# Mean nearest-neighbour distance and work function for a set of films with (010) faces

We calculated the mean nearest-neighbour distance and work function of 7 films with (010) faces. The method was r2SCAN, and the program was GPAW. The results fill the table below.

\begin{tabular}{lrrrr}
\hline
crystal & crystal structure & film & mean nearest-neighbour distance (Å) & work function (eV) \\
\hline
Te(010) & – & 9 Å, Te at the surface & 3.119 & 4.93 \\
NbW(010) & Cmmm & 6.8 Å & 2.747 & 4.75 \\
TiMo(010) & Cmmm & 9.3 Å & 2.667 & 4.68 \\
TiSi(010) & Cmmm & 12.3 Å & 2.641 & 3.54 \\
PdGe(010) & Pnma & 3.6 Å & 2.510 & 4.92 \\
TeS(010) & – & 9 Å, S at the surface & 2.506 & 5.79 \\
PdRuGe2(010) & Pmn2\_1 & 17.4 Å & 2.480 & 4.80 \\
\hline
\end{tabular}

The work function ranges from 3.54 eV for TiSi(010) up to 5.79 eV for TeS(010). Knowing the mean nearest-neighbour distance of a crystal in this table tells you little about its work function.